## Mean nearest-neighbour distance and layer spacing of sheets that contain chlorine

The table below contains 10 sheets that contain chlorine. For each of them it gives the mean nearest-neighbour distance and layer spacing, which were calculated with SevenNet-0+D3(BJ) using SevenNet.

\begin{tabular}{lrrr}
\hline
crystal & form & mean nearest-neighbour distance (Å) & layer spacing (Å) \\
\hline
Al2PCl & 2 layers & 2.2363 & 10.83 \\
NbSbN2Cl2 & 2 layers & 2.3209 & 9.57 \\
ZrNCl & 2 layers & 2.3496 & 9.23 \\
Bi2BrClO2 & 2 layers & 2.5888 & 7.80 \\
Cd2PCl & turned 180°, Cd over Cd & 2.5370 & 7.17 \\
CuSbPCl & 2 layers & 2.4938 & 7.11 \\
BiTeCl & 4 layers & 2.9928 & 6.33 \\
NbS2Cl2 & 2 layers & 2.3336 & 6.01 \\
MgZnCl4 & 2 layers & 2.4688 & 5.92 \\
CuCl2 & 3 layers & 2.2768 & 5.71 \\
\hline
\end{tabular}

In this table, the layer spacing and the mean nearest-neighbour distance show no clear relation to each other.